**Crystals of space group Pm-3m: transverse speed of sound, mean nearest-neighbour distance and shear modulus**

This table contains 11 crystals of space group Pm-3m together with their transverse speed of sound, mean nearest-neighbour distance and shear modulus, each calculated with PBEsol as implemented in the unnamed plane-wave code.

| crystal | transverse speed of sound (km/s) | mean nearest-neighbour distance (Å) | shear modulus (GPa) |
|---|---|---|---|
| VBe3O4 | 5.19 | 1.94 | 109.01 |
| Ti3NbC4 | 5.89 | 2.17 | 200.45 |
| HfNb3CN3 | 4.17 | 2.21 | 169.67 |
| Hf3SiN4 | 3.24 | 2.24 | 119.83 |
| TaV3C4 | 5.22 | 2.11 | 229.34 |
| Cd3PbTe4 | 1.76 | 3.06 | 23.80 |
| Th3YN4 | 3.02 | 2.54 | 97.47 |
| Cd3PbS4 | 2.23 | 2.77 | 32.96 |
| Ti4O | 4.21 | 2.22 | 88.00 |
| Lu3MgO | 2.46 | 2.52 | 56.65 |
| Ti4BN3 | 5.97 | 2.13 | 187.44 |

The transverse speed of sound tends to decrease as the mean nearest-neighbour distance increases: crystals whose mean nearest-neighbour distance is larger mostly have a lower transverse speed of sound. An exception is Ti3NbC4: its mean nearest-neighbour distance is larger than that of VBe3O4 (2.17 Å against 1.94 Å), yet its transverse speed of sound is higher (5.89 km/s against 5.19 km/s). With mean nearest-neighbour distance values of 2.17 Å and 2.21 Å, Ti3NbC4 and HfNb3CN3 are nearly identical in this respect, yet their transverse speed of sound values, 5.89 km/s and 4.17 km/s, differ clearly. The mean nearest-neighbour distance ranges from 1.94 Å for VBe3O4 to 3.06 Å for Cd3PbTe4.